## Values of maximum gap near the Fermi level, maximum atomic spin moment and distance to the site's neighbours in niobium-doped crystals that contain oxygen

The table lists the maximum gap near the Fermi level, maximum atomic spin moment and distance to the site's neighbours of 8 niobium-doped crystals that contain oxygen. All values come from calculations with PBEsol in the unnamed plane-wave code.

| crystal | crystal structure | defect | max. gap near the Fermi level (eV) | max. spin moment of an atom (μB) | mean distance to neighbours (Å) |
|---|---|---|---|---|---|
| Zr3TiO8 | P-43m | Nb-doped, cell of 48 atoms | 3.410 | 0.21 | 1.9147 |
| ZrTiO4 | C2/m | Nb-doped, cell of 36 atoms | 3.390 | 0.13 | 1.9655 |
| GeO2 | rutile | Nb-doped, cell of 24 atoms | 1.756 | 0.46 | 1.9990 |
| LiTaO3 | R3c | Nb-doped, cell of 40 atoms | 2.526 | 0.73 | 2.1613 |
| TiNiO3 | R-3 | Nb-doped, cell of 40 atoms | 0.746 | 1.47 | 2.0029 |
| Zr2HfTiO8 | I-42m | Nb-doped, cell of 60 atoms | 2.904 | 0.45 | 2.1505 |
| Ni2SiO4 | spinel | Nb-doped, cell of 28 atoms | 0.713 | 1.52 | 1.8720 |
| HfO2 | Pca2_1 | Nb-doped, cell of 24 atoms | 3.213 | 0.42 | 2.1150 |

The table places Nb-doped Zr3TiO8 at the top in maximum gap near the Fermi level with 3.410 eV and Nb-doped Ni2SiO4 at the bottom with 0.713 eV. The table shows a tendency for the maximum atomic spin moment to be smaller when the maximum gap near the Fermi level is larger. Nb-doped Zr3TiO8 runs against this trend. Its maximum gap near the Fermi level is larger than that of Nb-doped ZrTiO4 (3.410 eV against 3.390 eV), yet its maximum atomic spin moment is larger (0.21 μB against 0.13 μB). A mean maximum gap near the Fermi level of 3.235 eV holds for the 3 crystals that contain zirconium, against 1.791 eV for the rest.